### Table of density of states near the Fermi level and volume per atom for crystals of space group P-3m1

Listed here are 8 crystals of space group P-3m1 with their density of states near the Fermi level and volume per atom. I obtained every value from PW91 calculations run in SIESTA 5.4.2.

| crystal | DOS within 0.2 eV of the Fermi level (states/eV per atom) | volume per atom (Å³) |
|---|---|---|
| InTe2 | 0.603 | 31.5 |
| SiSn | 0.282 | 28.1 |
| Al3Ni2 | 0.261 | 13.9 |
| In3Pt2 | 0.257 | 20.9 |
| Ga3Pt2 | 0.229 | 17.2 |
| Hf2TiC2N | 0.184 | 11.6 |
| Al3Pt2 | 0.177 | 16.5 |
| ZrHf2C2N | 0.167 | 12.5 |

I see a general tendency for density of states near the Fermi level and volume per atom to increase together. Al3Ni2 goes against this. Its density of states near the Fermi level is higher than that of Ga3Pt2 (0.261 states/eV per atom against 0.229 states/eV per atom), yet its volume per atom is smaller (13.9 Å³ against 17.2 Å³).